Computed density and volume per atom across crystals of two elements

Below are 12 crystals of two elements with their density and volume per atom, as calculated in the unnamed plane-wave code with r2SCAN. Keep in mind that the mean atomic mass is worked out from the formula alone.

| crystal | structure | mean atomic mass (u) | density (g/cm³) | volume per atom (Å³) |
|---|---|---|---|---|
| AlN | I-4m2 | 20.5 | 3.3 | 10.4 |
| TaN | zinc blende | 97.5 | 12.2 | 13.3 |
| BaTe | NiAs type | 132.5 | 4.9 | 44.5 |
| PbS | zinc blende | 119.6 | 5.5 | 36.0 |
| HgTe | Imm2 | 164.1 | 7.7 | 35.5 |
| TiH2 | Pn-3m | 16.6 | 2.8 | 9.8 |
| MoTe2 | P2_1/m | 117.0 | 7.1 | 27.5 |
| GaCd2 | I4/mmm | 98.2 | 7.6 | 21.3 |
| MoSe | zinc blende | 87.5 | 5.4 | 27.0 |
| CaB2 | P6/mmm | 20.6 | 2.8 | 12.2 |
| GaN | Fmm2 | 41.9 | 5.0 | 14.0 |
| InP | I-4m2 | 72.9 | 4.8 | 25.2 |

There is a rough trend that the mean atomic mass is higher where the density is higher. The trend breaks for TaN and BaTe. TaN has a density of 12.2 g/cm³ and BaTe one of 4.9 g/cm³, yet the mean atomic mass is 97.5 u for TaN and 132.5 u for BaTe, so lower for TaN. Although the atoms in BaTe are heavier than those in TaN, BaTe is less dense because each atom takes up more space: 44.5 Å³ compared with 13.3 Å³. GaCd2 and PbS are a further case. With a density of 7.6 g/cm³ against 5.5 g/cm³, GaCd2 has the higher density, and still its mean atomic mass is lower: 98.2 u for GaCd2, 119.6 u for PbS. Why is PbS less dense than GaCd2 when its atoms are heavier? They take up more room, at 36.0 Å³ per atom against 21.3 Å³, and that more than offsets the extra mass. HgTe and GaCd2 are a good example that a similar density does not mean a similar mean atomic mass: 7.7 g/cm³ and 7.6 g/cm³, but 164.1 u and 98.2 u.